The table lists the defect formation energy, maximum shift of a host atom and maximum gap near the Fermi level of 6 point defects in crystals that contain aluminium, calculated with r2SCAN+rVV10 in the unnamed code.

```
crystal          crystal structure                                      defect  defect formation energy (eV)  max. shift of a host atom (Å)  max. gap near the Fermi level (eV)
Li3AlGa2Se3S3                   Cm  Li vacancy (site 2 of 2), cell of 35 atoms                         2.805                          0.078                               1.194
Li2VAlO4                      Pmmn                Li vacancy, cell of 31 atoms                         2.180                          0.144                               1.841
Al4In3As7                      R3m            H interstitial, cell of 43 atoms                         1.621                          0.562                               1.226
Sc3Al3GaIn4BN12                 P3           Li interstitial, cell of 25 atoms                         1.183                          0.227                               1.257
ZnAlGaSe4                      I-4         Ga-on-Al antisite, cell of 35 atoms                         0.750                          0.026                               2.446
La2AlFeO6                      R-3         Fe-on-La antisite, cell of 40 atoms                         7.877                          0.404                               1.106
```

A larger maximum gap near the Fermi level tends to go with a lower defect formation energy. Against this tendency, the Li vacancy in Li2VAlO4 has a larger maximum gap near the Fermi level than the H interstitial in Al4In3As7 (1.841 eV against 1.226 eV) and yet a higher defect formation energy (2.180 eV against 1.621 eV). The defect formation energy is highest for the Fe-on-La antisite in La2AlFeO6 and lowest for the Ga-on-Al antisite in ZnAlGaSe4, at 7.877 eV and 0.750 eV. Only neutral defects are considered, and atoms added or removed are exchanged with the pure elements.